# Computed surface energy and mean nearest-neighbour distance for films that contain platinum

The table lists the surface energy and mean nearest-neighbour distance of 8 films that contain platinum, calculated with SevenNet-0 in SevenNet.

```
crystal          crystal structure    film  surface energy (J/m²)  mean nearest-neighbour distance (Å)
Cs2PtBr6(110)                Fm-3m   3.8 Å                  0.086                               2.7753
Ga2FePt(110)                P4/mmm  10.5 Å                  0.859                               2.5639
MnFe2NiPt2(110)             P4/mmm   3.8 Å                  1.135                               2.4552
PdPtSi2(010)                Pmc2_1  12.0 Å                  1.269                               2.4110
Al3Ni2Pt(100)                 Cmmm   4.1 Å                  1.338                               2.4920
NiPt3(111)              Cu3Au type   4.5 Å                  1.523                               2.5821
NiPt(110)                   P4/mmm   3.8 Å                  2.003                               2.5402
PtRu5(010)                    Pmmn  19.3 Å                  2.820                               2.5139
```

Within this table, the mean nearest-neighbour distance cannot be read from the surface energy. Among these crystals, the surface energy is highest for PtRu5(010) (2.820 J/m²) and lowest for Cs2PtBr6(110) (0.086 J/m²).